Below, the minimum direct gap and volume per atom are listed for 7 crystals that contain boron. These values were obtained from calculations with PBE+D3 in Quantum ESPRESSO. The mean atomic mass is not a result of the calculations but follows directly from the formula.

| crystal | structure | minimum direct gap (eV) | mean atomic mass (u) | volume per atom (Å³) |
|---|---|---|---|---|
| BC2N | Pmm2 | 1.9 | 12.21 | 5.88 |
| BN | zinc blende | 8.8 | 12.41 | 5.90 |
| AlB3N4 | Pmm2 | 2.8 | 14.43 | 10.37 |
| AlB3P4 | Pmm2 | 0.7 | 22.91 | 17.98 |
| GaBPN | P-6m2 | 0.9 | 31.38 | 15.63 |
| InBN2 | P-4m2 | 0.7 | 38.41 | 10.02 |
| AlB3As4 | Pmm2 | 0.6 | 44.89 | 20.16 |

The minimum direct gap ranges from 0.6 eV for AlB3As4 to 8.8 eV for BN. The minimum direct gap and the mean atomic mass broadly run in opposite directions: the crystals with a larger minimum direct gap mostly have a lower mean atomic mass. An exception is seen with BN and BC2N: BN has the larger minimum direct gap (8.8 eV against 1.9 eV), yet its mean atomic mass (12.41 u) is higher than that of BC2N (12.21 u).